The table lists the maximum atomic spin moment and maximum gap near the Fermi level of 13 point defects in crystals that contain magnesium, calculated with BLYP in SIESTA. All calculations used structures relaxed beforehand with r2SCAN.

| crystal | crystal structure | defect | max. spin moment of an atom (μB) | max. gap near the Fermi level (eV) |
|---|---|---|---|---|
| MgAlInO4 | Imma | In vacancy, cell of 27 atoms | 0.445 | 2.76 |
| MgScGaO4 | R3m | Ag-doped, cell of 28 atoms | 0.390 | 1.69 |
| MgGeN2 | Pna2_1 | B-doped, cell of 32 atoms | 0.360 | 2.82 |
| La2MgGeO6 | R-3 | Al-doped, cell of 40 atoms | 0.062 | 4.33 |
| MgTiO3 | C2/m | O vacancy (3-fold site), cell of 29 atoms | 0.742 | 2.20 |
| MgZnO2 | P3m1 | Ni-doped, cell of 36 atoms | 1.548 | 0.92 |
| MgZn7O8 | Cm | Zn vacancy (site 1 of 5), cell of 31 atoms | 0.400 | 1.41 |
| MgMoO4 | P2/c | 6.25% P | 0.650 | 0.92 |
| MgZn2O3 | P6_3mc | Mg vacancy, cell of 47 atoms | 0.462 | 1.55 |
| MgScSe2I | I-4m2 | Zr-doped, cell of 25 atoms | 0.588 | 1.59 |
| Mg2TiGeO6 | R3 | Mg vacancy (site 2 of 2), cell of 39 atoms | 0.338 | 3.16 |
| Ba3MgTaNbO9 | P3m1 | Ba vacancy (site 2 of 3), cell of 29 atoms | 0.317 | 2.80 |
| Mg2Al3GaO8 | R-3m | Al vacancy, cell of 27 atoms | 0.539 | 3.84 |

Values of maximum atomic spin moment range from 0.062 μB for Al-doped La2MgGeO6 to 1.548 μB for Ni-doped MgZnO2. Across the table, a larger maximum atomic spin moment generally occurs with a smaller maximum gap near the Fermi level. Compared with the Zn vacancy in MgZn7O8, the O vacancy in MgTiO3 has a larger maximum atomic spin moment (0.742 μB versus 0.400 μB) and yet a larger maximum gap near the Fermi level (2.20 eV versus 1.41 eV). The mean maximum atomic spin moment is 0.803 μB among the 3 crystals that contain zinc and 0.443 μB among the rest.